Point defects in crystals that contain tungsten: distance to the site's neighbours and change in volume per atom

This table collects calculated distance to the site's neighbours and change in volume per atom for 12 point defects in crystals that contain tungsten, obtained with r2SCAN in VASP.

```
crystal	crystal structure	defect	mean distance to neighbours (Å)	change in volume (%)
TiWC	P3m1	Mg-doped, cell of 27 atoms	2.221	0.415
TiTaWN3	P3m1	O-doped, cell of 24 atoms	2.240	0.367
HfWC	P3m1	F-doped, cell of 27 atoms	2.389	1.544
WSi2	P6_222	16.7% N	2.576	-1.775
Co2Ni2WSi7	R3m	14.3% Ga	2.610	1.030
W2MoSi6	C222	Nb-doped, cell of 36 atoms	2.631	0.643
Nb3W	Pmmm	16.7% Ta, −0.8% biaxial strain in the (100) plane	2.821	-0.332
Nb2W2Mo	I4/mmm	10% Hf	2.833	0.521
Al10WMo	P312	Sn-doped, cell of 36 atoms	2.847	1.595
Ti2AlW2C3	P3m1	25% Ge	2.899	-0.394
Ta3WMo2	Amm2	12.5% Ag	2.982	0.378
NbW2	cubic Laves	Sc-doped, cell of 24 atoms	3.143	0.538
```

In this table, the change in volume per atom and the distance to the site's neighbours show no clear relation.